Summary of calculated volume per atom and density of states near the Fermi level in crystals of three elements

We calculated the volume per atom and density of states near the Fermi level of 7 crystals of three elements with LDA, using VASP 6.6.1, and collect the results here. The mean atomic mass is not a result of the calculations. It follows directly from the formula.

```
crystal   structure  mean atomic mass (u)  volume per atom (Å³)  DOS within 0.2 eV of the Fermi level (states/eV per atom)
AuHgPd2     Heusler                   153                  16.0                                                        0.3
Zn3CoAu        P3m1                    90                  14.4                                                        0.6
CdSn3S4       Pm-3m                    75                  22.1                                                        0.2
SrAg2Si2     I4/mmm                    72                  19.0                                                        0.3
Hf2TiSi6       C222                    64                  15.0                                                        0.4
MgNi3C        Pm-3m                    42                  10.5                                                        0.8
ZrTi3N4        C2/m                    36                   9.8                                                        0.4
```

In general, crystals with a larger volume per atom have a lower density of states near the Fermi level, although the relation is only approximate. The trend does not hold for Zn3CoAu and ZrTi3N4. With 14.4 Å³ against 9.8 Å³, Zn3CoAu has the larger volume per atom, and still its density of states near the Fermi level, at 0.6 states/eV per atom, is higher than that of ZrTi3N4, at 0.4 states/eV per atom. Of all the crystals listed, MgNi3C has the highest density of states near the Fermi level (0.8 states/eV per atom) and CdSn3S4 the lowest (0.2 states/eV per atom).